# Computed formation energy, density of states near the Fermi level and lattice parameter a of selected crystals of space group Cmcm that contain oxygen

Listed here are 7 crystals of space group Cmcm that contain oxygen together with their formation energy, density of states near the Fermi level and lattice parameter a, each obtained from a PBEsol calculation in VASP.

\begin{tabular}{lrrr}
\hline
crystal & formation energy (eV/atom) & DOS within 0.2 eV of the Fermi level (states/eV per atom) & a (Å) \\
\hline
SrNbO3 & -2.848 & 0.340 & 3.087 \\
CaMoO3 & -2.437 & 0.444 & 2.912 \\
BaCuO2 & -1.753 & 0.171 & 3.962 \\
BaCoSeO & -1.399 & 0.598 & 4.040 \\
SrCoSeO & -1.395 & 0.650 & 3.832 \\
CaCoSeO & -1.351 & 0.722 & 3.428 \\
CoPbSeO & -0.482 & 0.587 & 3.956 \\
\hline
\end{tabular}

As a rule, though with some exceptions, the crystals with the higher formation energies also have the higher densities of states near the Fermi level. Not every pair follows the pattern. For CoPbSeO and SrCoSeO, the formation energies are -0.482 eV/atom and -1.395 eV/atom, so CoPbSeO has the higher formation energy, yet the densities of states near the Fermi level are 0.587 states/eV per atom and 0.650 states/eV per atom, and the density of states near the Fermi level of CoPbSeO is the lower one.

The series CaCoSeO 0.722 states/eV per atom, SrCoSeO 0.650 states/eV per atom, BaCoSeO 0.598 states/eV per atom replaces one element by the next heavier one in its group, and the density of states near the Fermi level decreases each time. CaCoSeO shows the highest density of states near the Fermi level in the table (0.722 states/eV per atom), while the lowest belongs to BaCuO2 (0.171 states/eV per atom).